# Computed distance to the site's neighbours and change in volume per atom of point defects in crystals that contain gallium

For 9 point defects in crystals that contain gallium, the table gives the distance to the site's neighbours and change in volume per atom that MACE 0.3.16 yields at the MACE-MPA-0 level.

| crystal | crystal structure | defect | mean distance to neighbours (Å) | change in volume (%) |
|---|---|---|---|---|
| GaN | zinc blende | Bi-doped, cell of 54 atoms | 2.224 | 2.4 |
| AlGa3Sb4 | R3m | Pb-doped, cell of 32 atoms | 2.906 | 1.9 |
| LiGaSe2 | P-4m2 | Cd-doped, cell of 32 atoms | 2.663 | 1.5 |
| Ga6PN5 | P3m1 | O-doped, cell of 36 atoms | 2.091 | 1.3 |
| Al3GaB2P6 | Cm | Sn-doped, cell of 36 atoms | 2.485 | 1.1 |
| YGa3 | Cu3Au type | Ca-doped, cell of 32 atoms | 3.019 | -0.1 |
| Al4GaAs4P | R3m | Se-doped, cell of 40 atoms | 2.569 | -0.3 |
| Ga5SbAs2P2 | R3m | Fe-doped, cell of 30 atoms | 2.392 | -1.4 |
| GaAlSb2 | Cm | 6.25% Si | 2.450 | -1.7 |

The table places Bi-doped GaN at the top in change in volume per atom, with 2.4 %, and GaAlSb2 with 6.25% Si at the bottom, with -1.7 %. We find no clear link between the change in volume per atom and the distance to the site's neighbours in this set. The 3 crystals that contain antimony have a mean change in volume per atom of -0.4 %, the others one of 1.0 %.